**Calculated net spin moment per atom, density of states near the Fermi level, surface energy and mean nearest-neighbour distance for films with (100) faces**

Below are net spin moment per atom, density of states near the Fermi level, surface energy and mean nearest-neighbour distance of 6 films with (100) faces. All values were calculated with PBE using the unnamed plane-wave code.

| crystal | crystal structure | film | net moment per atom (μB) | DOS within 0.2 eV of the Fermi level (states/eV per atom) | surface energy (J/m²) | mean nearest-neighbour distance (Å) |
|---|---|---|---|---|---|---|
| NiPt(100) | C2/m | 4.4 Å | 0.59 | 1.799 | 1.66 | 2.5754 |
| FeNi3(100) | Pmmn | 6.1 Å | 1.23 | 1.202 | 2.00 | 2.4630 |
| VCrPt4(100) | C2/m | 8.4 Å | 0.57 | 0.926 | 1.98 | 2.6448 |
| TaMn(100) | Cmmm | 11.1 Å | 0.69 | 0.804 | 2.27 | 2.5471 |
| NbMnGe4(100) | C2/m | 8.4 Å | 0.37 | 0.674 | 0.86 | 2.6362 |
| La2NiS4(100) | I4/mmm | 9.4 Å | 0.16 | 0.473 | 0.40 | 2.5368 |

The net spin moment per atom is largest for FeNi3(100) at 1.23 μB and smallest for La2NiS4(100) at 0.16 μB. The surface energy and the net spin moment per atom tend to increase together across the table. Compare VCrPt4(100) with NiPt(100): surface energy 1.98 J/m² and 1.66 J/m², net spin moment per atom 0.57 μB and 0.59 μB. Here the higher surface energy comes with the smaller net spin moment per atom. The surface energy barely differs between FeNi3(100) (2.00 J/m²) and VCrPt4(100) (1.98 J/m²). The net spin moment per atom does: 1.23 μB against 0.57 μB.